**Calculated density of states near the Fermi level, mean nearest-neighbour distance and density of crystals that contain thorium**

In the table that follows, 7 crystals that contain thorium are listed together with their density of states near the Fermi level, mean nearest-neighbour distance and density. These values were not measured but calculated, with LDA in the unnamed code.

| crystal | structure | DOS within 0.2 eV of the Fermi level (states/eV per atom) | mean nearest-neighbour distance (Å) | density (g/cm³) |
|---|---|---|---|---|
| ThAu2 | P6/mmm | 0.609 | 2.878 | 16.149 |
| ThCu2 | P6/mmm | 0.697 | 2.651 | 11.031 |
| ThPt3 | Cu3Au type | 0.544 | 2.937 | 18.938 |
| ThNi2 | P6/mmm | 1.065 | 2.532 | 11.302 |
| ThPd2Si2 | I4/mmm | 0.450 | 2.553 | 9.723 |
| ThS | rock salt | 0.648 | 2.814 | 9.838 |
| ThRh3 | Cu3Au type | 0.826 | 2.856 | 13.624 |

In most cases, a crystal with a higher density than another also had a larger mean nearest-neighbour distance. One exception was ThNi2: its density was higher than that of ThS (11.302 g/cm³ against 9.838 g/cm³), yet its mean nearest-neighbour distance, 2.532 Å, was smaller than the 2.814 Å of ThS. Among the crystals of the table, ThPt3 had the largest mean nearest-neighbour distance, at 2.937 Å, and ThNi2 the smallest, at 2.532 Å.

With LDA, volumes usually came out slightly smaller than measured ones, which made the densities slightly too high.